For 13 crystals that contain palladium, formation energy, maximum atomic spin moment and volume per atom were computed with PBE+U, using VASP, and are collected below. The mean atomic mass follows from the formula alone and is not an output of the runs.

```
crystal             formation energy (eV/atom)  max. spin moment of an atom (μB)  volume per atom (Å³)  mean atomic mass (u)
LiCrPdF6 (P-31c)                        −2.546                               2.9                 12.01                    31
MnPdF4 (I4/mcm)                         −2.172                               4.7                 12.75                    40
MgMnPdO4 (Imma)                         −1.890                               4.5                 11.63                    36
V2PdO4 (Imma)                           −1.812                               1.9                 11.91                    39
K3MnPdO4 (Cmcm)                         −1.613                               3.8                 18.36                    38
MnPdBi2O6 (C2/c)                        −1.495                               4.4                 13.34                    68
Mn3Pd2O8 (R-3m)                         −1.278                               3.3                 12.16                    39
Mn2Cu3PdO6 (C2)                         −1.238                               4.0                 11.77                    42
Gd2Pd9Ge3 (C2/c)                        −0.718                               6.9                 17.12                   106
Eu2AlPd5Si4 (Pmmm)                      −0.650                               6.7                 17.71                    81
EuMg2Pd9 (R-3m)                         −0.405                               6.7                 18.03                    97
Eu3Pd7C2 (R-3m)                         −0.253                               6.8                 17.64                   102
GdPd2C2 (Fddd)                           0.426                               6.9                 14.58                    79
```

Those that contain europium, 3 in number, average a maximum atomic spin moment of 6.7 μB. For the other crystals the mean is 4.3 μB. Set side by side, mean atomic mass and maximum atomic spin moment mostly move in the same direction, a higher mean atomic mass going with a larger maximum atomic spin moment. Compared with MgMnPdO4, V2PdO4 has a higher mean atomic mass, 39 u against 36 u, and nevertheless a smaller maximum atomic spin moment, 1.9 μB against 4.5 μB. Also off the trend are MnPdBi2O6 and MnPdF4. The mean atomic mass of MnPdBi2O6 is higher (68 u against 40 u), while its maximum atomic spin moment is smaller than that of MnPdF4 (4.4 μB against 4.7 μB).

Not all of these crystals are known to be makeable, and calculations like these cannot tell. Some are paper crystals only.